The minimum direct gap, effective hole mass, volume per atom and minimum optical phonon frequency of crystals that contain caesium

Below are 8 crystals that contain caesium with their minimum direct gap, effective hole mass, volume per atom and minimum optical phonon frequency. Every value comes from a PBEsol calculation in VASP.

| crystal | structure | minimum direct gap (eV) | hole mass (mₑ) | volume per atom (Å³) | min. optical phonon at Γ (cm⁻¹) |
|---|---|---|---|---|---|
| CsRbGe2I6 | Pm | 2.265 | 0.7 | 41.75 | 21.5 |
| Cs3Sb2Cl9 | P321 | 2.221 | 0.9 | 32.49 | 24.0 |
| Cs5Br2Cl3 | Cmmm | 4.689 | 1.2 | 35.65 | 25.8 |
| Cs2AgAsBr6 | Fm-3m | 1.785 | 0.3 | 31.54 | 25.9 |
| Cs2SrV4O12 | P4/mmm | 2.583 | 2.7 | 18.34 | 28.1 |
| Cs2TiAg2S4 | P4_2/mcm | 1.837 | 0.6 | 26.58 | 30.2 |
| Cs2NaBiF6 | Fm-3m | 5.163 | 5.4 | 19.11 | 38.5 |
| CsNa2P | Heusler | 0.954 | 0.3 | 26.54 | 81.9 |

The minimum optical phonon frequency ranges from 21.5 cm⁻¹ for CsRbGe2I6 to 81.9 cm⁻¹ for CsNa2P. There is a tendency for the minimum optical phonon frequency to be lower in crystals whose volume per atom is larger. The tendency does not hold for CsNa2P and Cs2SrV4O12. The volume per atom of CsNa2P is larger (26.54 Å³ against 18.34 Å³), but its minimum optical phonon frequency is higher (81.9 cm⁻¹ against 28.1 cm⁻¹). Nearly the same volume per atom does not mean the same minimum optical phonon frequency, as Cs2TiAg2S4 (26.58 Å³, 30.2 cm⁻¹) and CsNa2P (26.54 Å³, 81.9 cm⁻¹) show. Some of the crystals listed exist only on paper. The calculations do not tell which of them can be made.